Change in volume per atom and distance to the site's neighbours of point defects in crystals that contain zinc

Calculated values of change in volume per atom and distance to the site's neighbours for 12 point defects in crystals that contain zinc follow. Method: PBE, program: Quantum ESPRESSO.

```
crystal      crystal structure                                         defect  change in volume (%)  mean distance to neighbours (Å)
ZnGeN2                    P3m1                                         25% Al                  0.39                           1.9201
ZnSnTeC             I2_12_12_1  25% Sb, −1% biaxial strain in the (001) plane                  1.03                           2.2348
ZnO                  rock salt                     Sb-doped, cell of 54 atoms                  3.16                           2.2865
MgZn2CdO4                   Pm                                          25% F                  6.39                           2.2552
MgZnO2                    R-3m                      P-doped, cell of 32 atoms                  5.78                           2.3483
ZnS                        R3m                                       16.7% Ga                  3.80                           2.4939
Cu2ZnSnS4                  I-4                      V-doped, cell of 32 atoms                 −1.99                           2.2754
Zn3CdO4                    R3m                     Al-doped, cell of 32 atoms                 −0.52                           1.8305
Zn                         hcp                                       4.17% Cd                  2.99                           2.8678
Zn2Pb4Te5Se                 Pm                                          20% P                 −6.34                           2.8684
MnZnS2                    P3m1                                       12.5% Cu                 −2.39                           2.3258
ZnCdTe2                  P-4m2                     Sb-doped, cell of 32 atoms                  2.00                           3.0164
```

The change in volume per atom is largest for MgZn2CdO4 with 25% F at 6.39 % and smallest for Zn2Pb4Te5Se with 20% P at −6.34 %. Sorting by distance to the site's neighbours gives no recognizable pattern in change in volume per atom. Sb-doped ZnO and V-doped Cu2ZnSnS4 have nearly the same distance to the site's neighbours, 2.2865 Å and 2.2754 Å, but clearly different changes in volume per atom, 3.16 % and −1.99 %.